# Bulk modulus, elastic constant C13 and elastic constant C11 of crystals that contain germanium

For this exercise we computed the bulk modulus, elastic constant C13 and elastic constant C11 of 11 crystals that contain germanium with GFN1-xTB, using tblite, and collected the results in the following table.

\begin{tabular}{lrrr}
\hline
crystal & bulk modulus (GPa) & C13 (GPa) & C11 (GPa) \\
\hline
GeSnC8 (R3m) & 281 & 162.2 & 524.06 \\
ZrSi4GeN8 (R3m) & 210 & 126.8 & 397.53 \\
TiSi4GeN8 (I-4) & 182 & 143.3 & 253.10 \\
TaSi3Ge3C (P3m1) & 91 & 49.1 & 143.41 \\
Si5Ge7 (P3) & 75 & 40.5 & 130.75 \\
Si3Ge4Sn2C (R3m) & 82 & 55.2 & 127.96 \\
SiGe2 (P3m1) & 74 & 43.2 & 127.49 \\
TaSi4Ge5 (I-4m2) & 78 & 69.1 & 109.61 \\
Si2Ge2Sn (R3m) & 68 & 43.7 & 105.51 \\
Si5Ge4Sn3 (P3m1) & 64 & 38.9 & 103.67 \\
Si6GeSn5 (P3m1) & 62 & 46.8 & 80.52 \\
\hline
\end{tabular}

The bulk modulus is highest for GeSnC8, at 281 GPa, and lowest for Si6GeSn5, at 62 GPa. There is a general tendency in the table for the bulk modulus to increase as the elastic constant C11 increases. You can see an exception in Si5Ge7 and Si3Ge4Sn2C: Si5Ge7 has the higher elastic constant C11 of the two, 130.75 GPa compared with 127.96 GPa, and still its bulk modulus (75 GPa) is lower than that of Si3Ge4Sn2C (82 GPa).